## Survey of defect formation energy and outward shift of the neighbours across point defects in crystals that contain magnesium

Listed below are the defect formation energy and outward shift of the neighbours of 16 point defects in crystals that contain magnesium, as obtained from calculations at the SevenNet-l3i5 level with SevenNet.

```
crystal     crystal structure                                             defect  defect formation energy (eV)  mean outward shift of neighbours (Å)
Mg3CdF8                  Pmmm         Mg vacancy (site 3 of 3), cell of 35 atoms                        11.803                                  0.21
MgTiO3                   C2/m          O vacancy (5-fold site), cell of 29 atoms                         6.013                                  0.19
MgZnO2                   C2/m         Zn vacancy (site 1 of 2), cell of 23 atoms                         3.975                                  0.10
MgSc7                   P-6m2         Sc vacancy (site 3 of 3), cell of 23 atoms                         1.802                                 −0.01
Mg2Mn2N                P4/mmm        Mn vacancy (10-fold site), cell of 29 atoms                         1.049                                  0.18
Mg3Zn2CdO6               P3m1  Cd-on-Zn antisite (site 1 of 2), cell of 36 atoms                         0.999                                  0.18
MgZn3CdSe5               Imm2  Cd-on-Zn antisite (site 2 of 3), cell of 30 atoms                         0.215                                  0.16
MgCuSi                  P-62m                       Mg vacancy, cell of 26 atoms                         1.418                                 −0.03
MgZnCd2S4                  Pm                Cd-on-Zn antisite, cell of 32 atoms                         0.231                                  0.17
Mg3P2                   P-3m1         Mg vacancy (4-fold site), cell of 29 atoms                         1.528                                  0.10
MgZnCdO3                P-3m1                       Mg vacancy, cell of 47 atoms                         6.753                                  0.14
MgGeO3                    R-3                       Mg vacancy, cell of 39 atoms                         7.933                                  0.08
MgAu                CsCl type                       Au vacancy, cell of 31 atoms                        −0.257                                 −0.03
ScAlMgO4                  R3m                Al-on-Sc antisite, cell of 28 atoms                         2.051                                 −0.13
Mg2SnS3                  Immm          S vacancy (site 2 of 2), cell of 29 atoms                         2.181                                 −0.04
MgSiO3                   C2/m                       Mg vacancy, cell of 29 atoms                         7.427                                  0.02
```

The outward shift of the neighbours ranges from −0.13 Å for the Al-on-Sc antisite in ScAlMgO4 to 0.21 Å for the Mg vacancy in Mg3CdF8. No consistent tendency in the defect formation energy can be read from the outward shift of the neighbours for this set of crystals. Of the crystals in the table, 5 contain cadmium. Their outward shift of the neighbours averages 0.17 Å, against 0.04 Å for the others. The defects considered carry no charge. Their energies are stated for atoms exchanged with the pure elements.